Lattice parameter c and mean nearest-neighbour distance of crystals of the WC type from calculation

For 13 crystals of the WC type, the following table gives the lattice parameter c and mean nearest-neighbour distance. These values come from calculations with LDA, carried out in CP2K 2026.2.

| crystal | c (Å) | mean nearest-neighbour distance (Å) |
|---|---|---|
| TiP | 3.18 | 2.48 |
| VAl | 4.33 | 2.67 |
| SnC | 2.99 | 2.41 |
| MnCo | 3.87 | 2.38 |
| SiC | 2.53 | 2.06 |
| InN | 2.90 | 2.35 |
| ZnAg | 4.28 | 2.70 |
| BN | 2.21 | 1.79 |
| PbSb | 5.78 | 3.31 |
| MoSb | 3.55 | 2.70 |
| MoC | 2.80 | 2.17 |
| TiCu | 4.49 | 2.62 |
| GaP | 3.11 | 2.56 |

Crystals with a larger mean nearest-neighbour distance tend to have a larger lattice parameter c as well, although this is a tendency rather than a strict rule. GaP and MnCo run against this tendency. GaP has the larger mean nearest-neighbour distance (2.56 Å against 2.38 Å), while its lattice parameter c of 3.11 Å is smaller than the 3.87 Å of MnCo. Of all the crystals in the table, PbSb has the largest mean nearest-neighbour distance, at 3.31 Å, whereas BN has the smallest mean nearest-neighbour distance, at 1.79 Å.